# Crystals of space group Cm that contain copper and their calculated maximum atomic spin moments

For 9 crystals of space group Cm that contain copper, the maximum atomic spin moments were obtained from PBEsol calculations carried out in Quantum ESPRESSO 7.5, and the results are compiled below. The values of the mean atomic mass are derived from the composition alone and are not results of the calculations.

| crystal | mean atomic mass (u) | max. spin moment of an atom (μB) |
|---|---|---|
| CoNi2Cu3 | 61.16 | 1.69 |
| CoCu | 61.24 | 1.64 |
| Mg2ZnCd2CuO6 | 41.53 | 0.57 |
| MgCd2Cu2HgO6 | 56.07 | 0.52 |
| RbKCu2Br3Cl3 | 59.77 | 0.35 |
| NiCu2Pt | 95.22 | 0.23 |
| CdCu4O5 | 44.66 | 0.22 |
| CdCu5O6 | 43.84 | 0.22 |
| ZrTiCu2 | 66.55 | 0.17 |

With 1.69 μB, the maximum atomic spin moment of CoNi2Cu3 is the largest in the set. The smallest maximum atomic spin moment, 0.17 μB, is calculated for ZrTiCu2. The mean atomic mass and the maximum atomic spin moment of the listed crystals do not appear to be correlated in any clear way.